I computed the minimum direct gaps for 17 crystals of space group Imm2 with HSE06@PBE, using GPAW, and collect the results in the following table. The geometries come from a prior relaxation with r2SCAN. I obtained the mean atomic mass from the formula of each crystal, not from the calculations.

| crystal | mean atomic mass (u) | minimum direct gap (eV) |
|---|---|---|
| Si3Ge2O10 | 25.97 | 6.603 |
| Zn3TeSeS | 72.46 | 1.986 |
| Zn3SeS2 | 56.54 | 2.837 |
| Mg2PbTe2Se | 98.33 | 2.169 |
| K4HfCS6 | 44.94 | 3.180 |
| MgAl2Ga2CdO8 | 32.72 | 4.483 |
| As3N5 | 36.85 | 2.908 |
| Zn5SeS4 | 53.41 | 2.907 |
| Al2GaSb3 | 81.49 | 1.532 |
| Hf2SiSnO8 | 52.65 | 4.405 |
| Cd2HgTe2S | 118.78 | 0.787 |
| Al4GaP5 | 33.25 | 2.345 |
| Al2GaSb2As | 73.69 | 1.219 |
| Mg3Te2Se | 67.85 | 2.971 |
| CsRbSnI5F | 110.07 | 1.438 |
| NaLaSn2O6 | 49.53 | 3.828 |
| NaLaHf2O6 | 61.49 | 6.005 |

Among these crystals, the minimum direct gap of Si3Ge2O10 is largest, at 6.603 eV, while that of Cd2HgTe2S is smallest, at 0.787 eV. In most cases, the crystal with the larger minimum direct gap has the lower mean atomic mass. I note an exception in NaLaHf2O6 and Al4GaP5: NaLaHf2O6 has the larger minimum direct gap (6.005 eV, against 2.345 eV for Al4GaP5), while its mean atomic mass of 61.49 u is higher than the 33.25 u of Al4GaP5. The 5 crystals that contain oxygen have a mean minimum direct gap of 5.065 eV. For the others the mean is 2.190 eV.